Using SevenNet with SevenNet-0+D3(BJ), the minimum optical phonon frequency, lattice parameter a and formation energy were calculated for 10 crystals of space group I-42m, and the results are collected below.

| crystal | min. optical phonon at Γ (cm⁻¹) | a (Å) | formation energy (eV/atom) |
|---|---|---|---|
| YScAl2O6 | -219 | 5.1626 | -3.33 |
| LaScAl2O6 | -185 | 5.2125 | -3.34 |
| LuYAl2O6 | -174 | 5.1826 | -3.42 |
| LaLuAl2O6 | -134 | 5.2379 | -3.43 |
| LaAl2BiO6 | -131 | 5.3261 | -2.83 |
| LaYAl2O6 | -108 | 5.2705 | -3.43 |
| ZrHf2SnS8 | 34 | 6.1644 | -1.30 |
| Mg2GaAgSe4 | 38 | 6.0007 | -0.81 |
| Zr2HfTiSe8 | 55 | 6.4384 | -1.15 |
| Zr3HfS8 | 59 | 6.2012 | -1.55 |

Averaged over the 6 crystals that contain oxygen, the formation energy is -3.30 eV/atom. For the remaining crystals the mean is -1.20 eV/atom. Crystals with a larger lattice parameter a tend to have a higher formation energy as well. The tendency does not hold for LaYAl2O6 compared with YScAl2O6. Although the lattice parameter a of LaYAl2O6 is larger, 5.2705 Å as opposed to 5.1626 Å, its formation energy of -3.43 eV/atom is lower than the -3.33 eV/atom of YScAl2O6. The phonon frequencies are tabulated with imaginary values shown as negative numbers. Any negative entry therefore signals that the structure, as given, is not stable.